### Exercise: mean nearest-neighbour distance and density of states near the Fermi level across crystals that contain tantalum

The table below lists the calculated mean nearest-neighbour distance and density of states near the Fermi level of 10 crystals that contain tantalum, obtained with PBEsol in CP2K 2026.2. Unlike the other columns, the mean atomic mass comes from the chemical formula, not from the calculations. These calculations say nothing about whether each crystal can be made, and some are known only on paper.

| crystal | structure | mean nearest-neighbour distance (Å) | mean atomic mass (u) | DOS within 0.2 eV of the Fermi level (states/eV per atom) |
|---|---|---|---|---|
| TaSn | P6_3/mmc | 2.65 | 149.8 | 0.979 |
| TaCo | CsCl type | 2.64 | 119.9 | 0.693 |
| TaO | rock salt | 2.21 | 98.5 | 0.623 |
| Ta3Sb2 | R-3m | 2.86 | 157.3 | 0.602 |
| Ta2S5 | I4/mmm | 2.31 | 74.6 | 0.419 |
| TaPbSe2 | P-6m2 | 2.70 | 136.5 | 0.416 |
| TiTaSi2C4 | P3m1 | 1.94 | 41.6 | 0.285 |
| TaMoCN | P3m1 | 2.18 | 75.7 | 0.256 |
| TaNbP2 | Pmm2 | 2.53 | 84.0 | 0.189 |
| Ba2TaSnO6 | P4/mmm | 2.21 | 67.0 | 0.065 |

Reading down the column, Ta3Sb2 has the largest mean nearest-neighbour distance, 2.86 Å, and TiTaSi2C4 the smallest, 1.94 Å. Mean atomic mass and mean nearest-neighbour distance tend to move together here, a higher mean atomic mass mostly coming with a larger mean nearest-neighbour distance. TaO runs against this trend. Its mean atomic mass is higher than that of Ta2S5 (98.5 u against 74.6 u), yet its mean nearest-neighbour distance is smaller (2.21 Å against 2.31 Å).